**Density of states near the Fermi level and net spin moment per atom of crystals that contain lanthanum**

For 11 crystals that contain lanthanum, the density of states near the Fermi level and net spin moment per atom given here were calculated with WC, using FLEUR MaX-R8.1. Relaxation of the crystal structures had been carried out beforehand with PBE. The mean atomic mass is included for reference. It is derived from the composition, not calculated.

| crystal | structure | DOS within 0.2 eV of the Fermi level (states/eV per atom) | net moment per atom (μB) | mean atomic mass (u) |
|---|---|---|---|---|
| LaMn2Si2 | I4/mmm | 0.6 | 0.707 | 61 |
| LaFeTe3 | cubic perovskite | 1.4 | 0.545 | 116 |
| LaRu3Sn2 | P6/mmm | 1.2 | 0.139 | 113 |
| La2AlCo2As | P4mm | 0.7 | 0.151 | 83 |
| La3MnBr3 | Pm-3m | 1.1 | 0.239 | 102 |
| LaFe3Sn2 | P6/mmm | 1.0 | 1.009 | 91 |
| La2CuSnO6 | R-3 | 0.5 | 0.000 | 56 |
| LaV2AgO6 | P4/mmm | 0.3 | 0.160 | 44 |
| Ba2LaIrO6 | Fm-3m | 0.4 | 0.198 | 70 |
| LaFeO3 | cubic perovskite | 0.5 | 0.574 | 49 |
| LaCrPO | P4/nmm | 0.3 | 0.553 | 59 |

The values of the net spin moment per atom and of the density of states near the Fermi level appear largely unrelated in the present selection. These results do not indicate whether every crystal listed can be prepared. Some of them have not been made and exist only in calculations.